Computed maximum shift of a host atom and outward shift of the neighbours for point defects in crystals that contain magnesium

The table brings together 15 point defects in crystals that contain magnesium and their maximum shift of a host atom and outward shift of the neighbours, every figure the result of a calculation with MACE-MPA-0, run in MACE.

\begin{tabular}{lrrrr}
\hline
crystal & crystal structure & defect & max. shift of a host atom (Å) & mean outward shift of neighbours (Å) \\
\hline
Ba4Mg2In2Si3Ge & Fmm2 & Ge-on-Mg antisite (next to 1 Ge and 2 Si), cell of 24 atoms & 0.2 & -0.074 \\
MgZn3Te4 & P-43m & Mg vacancy, cell of 31 atoms & 0.2 & -0.191 \\
Mg2Sn & P-62m & Mg vacancy (next to 8 Mg and 4 Sn), cell of 35 atoms & 0.2 & -0.047 \\
La4MgS6O & P6\_3mc & S vacancy (3-fold site), cell of 23 atoms & 0.2 & 0.154 \\
MgPb2Te2Se & P3m1 & Se-on-Pb antisite (next to 3 Se and 3 Te), cell of 24 atoms & 0.3 & 0.132 \\
Mg2PtSi & P6\_3/mmc & Mg vacancy, cell of 31 atoms & 0.6 & -0.179 \\
Mg3FeB8 & Cmmm & Mg vacancy (site 2 of 2), cell of 23 atoms & 0.1 & -0.003 \\
Mg4Ag3Au & Im-3m & Mg-on-Ag antisite, cell of 64 atoms & 0.2 & 0.086 \\
MgSe & wurtzite & Mg vacancy, cell of 35 atoms & 0.2 & -0.044 \\
Mg2Zn2CdO5 & Cm & Zn vacancy (site 1 of 2), cell of 29 atoms & 0.3 & 0.253 \\
Mg3Zn5Te8 & Pmm2 & Mg vacancy (site 2 of 2), cell of 31 atoms & 0.2 & -0.190 \\
CaMg3H8 & Immm & Mg vacancy (site 2 of 2), cell of 23 atoms & 0.8 & -0.089 \\
Mg2GeSnO6 & R3 & Ge-on-Mg antisite (site 1 of 2), cell of 40 atoms & 0.1 & 0.031 \\
MgAl2 & P-3m1 & Al-on-Mg antisite, cell of 27 atoms & 0.0 & -0.030 \\
Mg2TiGeO6 & R3 & Ge-on-Mg antisite (site 1 of 2), cell of 40 atoms & 0.1 & -0.107 \\
\hline
\end{tabular}

The Zn vacancy in Mg2Zn2CdO5 has the largest outward shift of the neighbours in the table, 0.253 Å, and the Mg vacancy in MgZn3Te4 the smallest outward shift of the neighbours, −0.191 Å. As far as this table goes, the outward shift of the neighbours and the maximum shift of a host atom seem to be unrelated.